For 9 crystals of space group I-42d, the band gap and mean nearest-neighbour distance were computed with PBEsol using the unnamed plane-wave code, and the results are collected in the following table.

```
crystal  band gap (eV)  mean nearest-neighbour distance (Å)
In2SnPb           0.00                                3.015
In2SnTe           0.00                                2.822
ScCuTe2           0.95                                2.624
SiSnAs2           0.00                                2.496
ZnBeTe2           1.94                                2.482
ZnGeAs2           0.15                                2.438
CaSiP2            1.10                                2.391
GaAlP2            1.47                                2.361
AgBS2             1.80                                2.081
```

When the crystals are compared in pairs, the one with the larger band gap usually has the smaller mean nearest-neighbour distance. Compare ZnBeTe2 and CaSiP2: the band gap is larger for ZnBeTe2 (1.94 eV against 1.10 eV), whereas the mean nearest-neighbour distance of ZnBeTe2 is larger (2.482 Å against 2.391 Å). This does not follow the tendency. A mean band gap of 0.00 eV is obtained for the 3 crystals that contain tin, compared with 1.24 eV for the others.